The table below lists the Young's modulus and c-axis lattice thermal conductivity at 300 K of 7 crystals that contain arsenic, as calculated with PET-MAD-S 1.6 in UPET.

| crystal | structure | Young's modulus (GPa) | c-axis lattice thermal conductivity at 300 K (W/(m K)) |
|---|---|---|---|
| In5SbAsP3 | R3m | 67.9 | 8 |
| Al5SbAsP3 | R3m | 100.2 | 11 |
| Al3In2As3P2 | R3m | 90.5 | 11 |
| Ga5SbAsP3 | R3m | 104.9 | 13 |
| GaAlAs2 | P3m1 | 100.3 | 22 |
| Al2BAs3 | P3m1 | 128.5 | 46 |
| B5SbAsP3 | R3m | 299.7 | 53 |

- As a rule, though with some exceptions, the crystals with a higher Young's modulus are also those with a higher c-axis lattice thermal conductivity at 300 K.
- One departure concerns Ga5SbAsP3 and GaAlAs2. With a Young's modulus of 104.9 GPa, Ga5SbAsP3 exceeds GaAlAs2 (100.3 GPa), while its c-axis lattice thermal conductivity at 300 K, at 13 W/(m K), is lower than that of GaAlAs2, at 22 W/(m K).
- No regular progression of the c-axis lattice thermal conductivity at 300 K is seen when a single element is replaced by heavier members of its group: B5SbAsP3 53 W/(m K), Al5SbAsP3 11 W/(m K), Ga5SbAsP3 13 W/(m K), In5SbAsP3 8 W/(m K).